For 8 films with (11-20) faces that contain oxygen, the table gives the ionisation energy and minimum direct gap as calculated with PBEsol using Quantum ESPRESSO.

| crystal | crystal structure | film | ionisation energy (eV) | minimum direct gap (eV) |
|---|---|---|---|---|
| CuScO2(11-20) | P6_3/mmc | 8.0 Å | 4.211 | 2.1 |
| ScInSO(11-20) | – | 7 Å, O at the surface | 4.517 | 1.6 |
| AlAuO2(11-20) | R-3m | 8.7 Å | 4.648 | 0.7 |
| MgO2(11-20) | R-3m | 6.3 Å | 4.757 | 2.4 |
| Li2Ga2S3O(11-20) | – | 8 Å, O at the surface | 5.781 | 2.2 |
| LaGaO3(11-20) | R-3c | 11.1 Å | 6.280 | 2.8 |
| Li2TaSbO6(11-20) | R-3 | 5.2 Å | 6.686 | 2.6 |
| BeO(11-20) | wurtzite | 13.5 Å | 7.369 | 6.1 |

In most cases, a crystal with a higher ionisation energy also has a larger minimum direct gap. Compared with CuScO2(11-20), AlAuO2(11-20) has the higher ionisation energy (4.648 eV against 4.211 eV) and still the smaller minimum direct gap (0.7 eV against 2.1 eV). The largest minimum direct gap is found for BeO(11-20) and the smallest for AlAuO2(11-20), with 6.1 eV and 0.7 eV.